For 7 crystals of space group Cmmm that contain oxygen, the lattice parameter c, density of states near the Fermi level and mean nearest-neighbour distance were calculated with PBE, using GPAW, and are given in the following table. Unlike the other columns, the mean atomic mass is obtained from the formula and not from calculation.

\begin{tabular}{lrrrr}
\hline
crystal & mean atomic mass (u) & c (Å) & DOS within 0.2 eV of the Fermi level (states/eV per atom) & mean nearest-neighbour distance (Å) \\
\hline
NbTeO & 78.8 & 3.2911 & 0.70 & 2.31 \\
NbSeO & 62.6 & 3.2410 & 0.54 & 2.24 \\
NbSO & 47.0 & 3.2014 & 0.53 & 2.19 \\
TiWO4 & 49.3 & 2.8723 & 0.63 & 1.99 \\
TiIrO4 & 50.7 & 3.0859 & 0.38 & 1.99 \\
WMoO4 & 57.3 & 2.7209 & 0.31 & 1.98 \\
WSiO4 & 46.0 & 2.7091 & 0.23 & 1.83 \\
\hline
\end{tabular}

With respect to the density of states near the Fermi level, the extremes are NbTeO at 0.70 states/eV per atom and WSiO4 at 0.23 states/eV per atom. A higher density of states near the Fermi level goes, as a rule, with a larger mean nearest-neighbour distance. Of TiWO4 and NbSO, it is TiWO4 that has the higher density of states near the Fermi level (0.63 states/eV per atom, against 0.53 states/eV per atom for NbSO). Its mean nearest-neighbour distance, however, is smaller: 1.99 Å against 2.19 Å. In the series NbSO 0.53 states/eV per atom, NbSeO 0.54 states/eV per atom, NbTeO 0.70 states/eV per atom, a single element is replaced by the next one down its group, and the density of states near the Fermi level rises at each step.